## Band gaps of crystals that contain silicon: calculated values

Calculations with WC in SIESTA 5.4.2 were made for 6 crystals that contain silicon, and the band gaps obtained from them are listed below. The atomic positions and cells had been relaxed with PBE before the present calculations were made. No calculation was needed for the mean atomic mass, which was obtained from the formula of each crystal.

```
crystal      structure  band gap (eV)  mean atomic mass (u)
VCo2Si         Heusler            0.0                    49
Ni2Pt2Si3Ge         Pm            0.0                    83
K2SiPbTe4         C2/m            0.0                   103
Zr2SiN4          I-42d            1.3                    38
SiGe5N8             Pm            2.2                    36
WSiGeO6             P2            3.1                    42
```

Crystals with a larger band gap tended to have a lower mean atomic mass. One exception was WSiGeO6: its band gap was larger than that of Zr2SiN4 (3.1 eV against 1.3 eV), yet its mean atomic mass, 42 u, was higher than the 38 u of Zr2SiN4. The mean band gap was 1.8 eV for the 3 crystals that contain germanium and 0.4 eV for the others.

Measured band gaps are usually larger than those calculated with WC.